The table lists the bulk modulus, mean nearest-neighbour distance and shear modulus of 7 crystals that contain tantalum, as calculated with EAM in LAMMPS. The mean atomic mass column follows directly from the formula, not from the calculations.

```
crystal     structure  bulk modulus (GPa)  mean atomic mass (u)  mean nearest-neighbour distance (Å)  shear modulus (GPa)
ZrTaMo           Cmmm              181.51                 122.7                               2.8181                65.70
Ta3Co2WMo3         R3              189.06                 125.8                               2.6532                76.60
Ti2TaW3          P3m1              184.39                 138.0                               2.7589                85.88
Ta3CoW2Mo3         R3              218.67                 139.7                               2.6880                93.69
TaW2Mo2          Fmm2              267.40                 148.1                               2.7373               121.52
TaW3Mo3            Cm              273.14                 145.8                               2.7314               127.24
TaW3            Fm-3m              278.26                 183.1                               2.7650               130.24
```

TaW3 has the highest bulk modulus of the table, 278.26 GPa, and ZrTaMo the lowest, 181.51 GPa. Crystals with a higher bulk modulus tend to have a higher shear modulus as well. Ta3Co2WMo3 does not follow this tendency. Compared with Ti2TaW3, it has the higher bulk modulus (189.06 GPa against 184.39 GPa), but the lower shear modulus (76.60 GPa against 85.88 GPa).